# Crystals of space group R3m: band gaps

For this table we took 7 crystals of space group R3m and ran optB86b-vdW calculations in VASP to get their band gaps. All the crystal structures had been relaxed beforehand with PBE+D3(BJ), and those were the structures the calculations used. Mean atomic mass was taken straight from the formula rather than from the calculations.

| crystal | mean atomic mass (u) | band gap (eV) |
|---|---|---|
| BiSbTe2S | 123.60 | 0.5 |
| BiSbTeSe2 | 123.26 | 0.3 |
| InAuTeS | 117.86 | 0.0 |
| ScAuTeS | 100.40 | 0.0 |
| YBiSe2S | 97.58 | 1.2 |
| NbSe2 | 83.62 | 0.0 |
| MoS2 | 53.36 | 0.7 |

Among the 3 crystals that contain bismuth, the average band gap was 0.7 eV, against 0.2 eV among all the others. Put side by side, mean atomic mass and band gap showed no clear relation for these crystals.